# Results for crystals that contain lithium: mean nearest-neighbour distance, band gap and formation energy

Each of the 11 crystals that contain lithium below is given with its mean nearest-neighbour distance, band gap and formation energy. These were calculated with LDA in the unnamed plane-wave code.

| crystal | structure | mean nearest-neighbour distance (Å) | band gap (eV) | formation energy (eV/atom) |
|---|---|---|---|---|
| LiHf2 | I4/mmm | 2.9643 | 0.000 | 0.1487 |
| Li2TaNbO6 | C2/m | 1.9615 | 3.684 | −2.8810 |
| Li8SiO6 | P6_3cm | 1.8104 | 4.908 | −2.4352 |
| LiCo2O4 | spinel | 1.8612 | 0.000 | −1.6402 |
| LiPd7 | Fm-3m | 2.6930 | 0.000 | −0.1685 |
| LiAuSb | P4/nmm | 2.7367 | 0.000 | −0.1996 |
| Li2TaVO6 | C2/m | 1.8863 | 1.670 | −2.7161 |
| LiTaO3 | Amm2 | 1.8815 | 2.642 | −2.9002 |
| Li2BiSbO6 | P4/m | 2.0513 | 0.255 | −1.5286 |
| LiTiPO5 | Pnma | 1.6364 | 3.311 | −2.9526 |
| LiGa2As2 | Cmmm | 2.6021 | 0.000 | −0.0243 |

The mean band gap is 2.353 eV for the 7 crystals that contain oxygen and 0.000 eV for the rest. The band gap and the formation energy tend to run opposite. A larger band gap usually comes with a lower formation energy. Not every pair fits. For Li8SiO6 the band gap is 4.908 eV, for LiTaO3 it is 2.642 eV, so Li8SiO6 has the larger band gap. Its formation energy, −2.4352 eV/atom, is still higher than that of LiTaO3, −2.9002 eV/atom.

The band gaps here are from LDA. They are usually smaller than measured gaps.